## Crystals that contain nitrogen: density, volume per atom and density of states near the Fermi level

For 9 crystals that contain nitrogen, we calculated the density, volume per atom and density of states near the Fermi level. The calculations used HISS+SOC and were carried out in the unnamed code. The calculations did not produce the mean atomic mass. It follows from the formula of each crystal.

```
crystal         density (g/cm³)  volume per atom (Å³)  DOS within 0.2 eV of the Fermi level (states/eV per atom)  mean atomic mass (u)
TaWN2 (P3m1)              13.38                12.188                                                       0.57                    98
W3MoN4 (P-6m2)            14.73                 9.912                                                       0.38                    88
TiTaN (P4/nmm)            10.80                12.450                                                       0.38                    81
NbGaN2 (P3m1)              6.49                12.203                                                       0.33                    48
V6CN2 (P-31m)              6.30                10.118                                                       0.29                    38
TaCrN (P4/nmm)            12.66                10.796                                                       0.27                    82
Nb6CN2 (P-31m)             8.27                13.323                                                       0.26                    66
TaAlN (P4/nmm)             9.30                13.205                                                       0.23                    74
TaMoN (P4/nmm)            13.33                12.077                                                       0.20                    97
```

There is a clear tendency here. The density is usually higher when the mean atomic mass is higher. TaWN2 and W3MoN4 go against this tendency. TaWN2 has the higher mean atomic mass, 98 u against 88 u. Yet its density is lower, 13.38 g/cm³ against 14.73 g/cm³.

TaWN2 is built from heavier atoms than W3MoN4. Even so, its density is lower. Each atom in TaWN2 has 12.188 Å³ of room, while in W3MoN4 it has only 9.912 Å³. Because density is mass per volume, the looser packing decides the outcome. The mean density comes to 11.89 g/cm³ for the 5 crystals that contain tantalum. It comes to 8.95 g/cm³ for all the others. W3MoN4 has the highest density in the table. The lowest belongs to V6CN2.